The density of states near the Fermi level and Fermi velocity of 9 crystals that contain molybdenum appear in the table that follows. They come from calculations with PBEsol, carried out in Elk 10.4.9. Before these calculations were made, each structure was relaxed using r2SCAN. The mean atomic mass listed here is fixed by the formula and is not part of the computed data.

| crystal | DOS within 0.2 eV of the Fermi level (states/eV per atom) | mean Fermi velocity (×10⁵ m/s) | mean atomic mass (u) |
|---|---|---|---|
| CuRuWMo (Pmm2) | 0.75 | 3.92 | 111 |
| ZrMoN2 (R-3m) | 0.53 | 4.91 | 54 |
| WMo3 (Cmmm) | 0.60 | 7.13 | 118 |
| TiCu2Mo (P4mm) | 1.09 | 2.05 | 68 |
| TaMoSi2 (R-3m) | 0.91 | 3.73 | 83 |
| Mo2N (R-3m) | 0.57 | 4.03 | 69 |
| TiMo3 (Cmmm) | 0.89 | 4.42 | 84 |
| TaMo3 (Cmmm) | 0.47 | 6.98 | 117 |
| CuMo (P4/mmm) | 0.70 | 5.66 | 80 |

- Looking down the Fermi velocity column, the values run from 2.05 ×10⁵ m/s for TiCu2Mo up to 7.13 ×10⁵ m/s for WMo3.
- The Fermi velocity and the density of states near the Fermi level broadly move in opposite directions: the crystals with a higher Fermi velocity are, for the most part, those with a lower density of states near the Fermi level.
- Compare WMo3 with ZrMoN2. The Fermi velocity of WMo3 is higher (7.13 ×10⁵ m/s against 4.91 ×10⁵ m/s), while its density of states near the Fermi level is higher (0.60 states/eV per atom against 0.53 states/eV per atom).